### Table of substitution energy, distance to the site's neighbours and change in volume per atom for point defects in crystals that contain antimony

Calculated values of substitution energy, distance to the site's neighbours and change in volume per atom are given below for 9 point defects in crystals that contain antimony. All were obtained with SevenNet-l3i5+D3(BJ) in SevenNet 0.13.0.

\begin{tabular}{lrrrrr}
\hline
crystal & crystal structure & defect & substitution energy (eV) & mean distance to neighbours (Å) & change in volume (\%) \\
\hline
Sb2O5 & Cmcm & N-doped, cell of 42 atoms & 3.760 & 2.0151 & 0.29 \\
AlGa3Sb4 & R3m & Ti-doped, cell of 32 atoms & 0.616 & 2.6236 & 1.07 \\
Ag3SbS3 & R3c & Bi-doped, cell of 28 atoms & -0.148 & 2.6257 & -0.37 \\
Sb2AsS2 & C2/m & In-doped, cell of 30 atoms & -0.059 & 2.7045 & -0.64 \\
SbSI & Pnma & Sn-doped, cell of 24 atoms & -0.174 & 2.7169 & -0.48 \\
Sb2Te3 & R-3m & Cr-doped, cell of 35 atoms & -0.206 & 2.7813 & -1.65 \\
Sb4Se3SI4 & Pm & Cl-doped, cell of 24 atoms & -0.482 & 2.8067 & 0.64 \\
Sb2Te2S & R3m & Se-doped, cell of 35 atoms & 0.058 & 2.8513 & 0.69 \\
Sb4AsPS4 & Cm & Cl-doped, cell of 30 atoms & -0.469 & 2.8977 & 1.23 \\
\hline
\end{tabular}

A larger distance to the site's neighbours mostly goes with a lower substitution energy. One departure from this is found for Se-doped Sb2Te2S compared with Sn-doped SbSI. The distance to the site's neighbours is larger for Se-doped Sb2Te2S (2.8513 Å against 2.7169 Å), but the substitution energy is higher (0.058 eV against −0.174 eV).

All defects are taken as neutral. Their energies refer to exchange of atoms with the pure elements.